Results for crystals of space group P4/mmm: Debye temperature, Poisson's ratio and formation energy

We calculate the Debye temperature, Poisson's ratio and formation energy of 11 crystals of space group P4/mmm with PET-MAD-S 1.6 in UPET 0.3.1, and the table below gives the results.

```
crystal  elastic Debye temperature (K)  Poisson's ratio  formation energy (eV/atom)
NbAl2Ir                         330.65           0.3618                       -0.58
InCu2Au                         219.68           0.3716                       -0.04
ScH2F                           522.44           0.2948                       -1.53
SnPbB12                         597.61           0.2836                        0.14
Ti2RuMo                         387.14           0.3255                       -0.47
AgInTe2                         202.76           0.2888                       -0.23
Mg4SiGe                         509.29           0.1764                       -0.28
Sc2AlN3                         969.93           0.1684                       -1.85
Ti3Cu2W                         285.24           0.3748                       -0.04
InPt6As                         195.52           0.4054                       -0.23
ZrNbN2                          516.49           0.3200                       -1.52
```

InPt6As has the highest Poisson's ratio in the table, 0.4054, and Sc2AlN3 has the lowest Poisson's ratio, 0.1684. We see Debye temperature and Poisson's ratio move in opposite directions in most rows: a crystal with a higher Debye temperature usually has a lower Poisson's ratio.

NbAl2Ir and AgInTe2 go against this tendency: NbAl2Ir has the higher Debye temperature (330.65 K against 202.76 K), yet its Poisson's ratio is higher, 0.3618 against 0.2888. For the remaining crystals the mean Poisson's ratio is 0.2882, while for the 3 that contain indium it is 0.3553. Mg4SiGe and ZrNbN2 have nearly the same Debye temperature (509.29 K and 516.49 K), but clearly different values of Poisson's ratio: 0.1764 and 0.3200.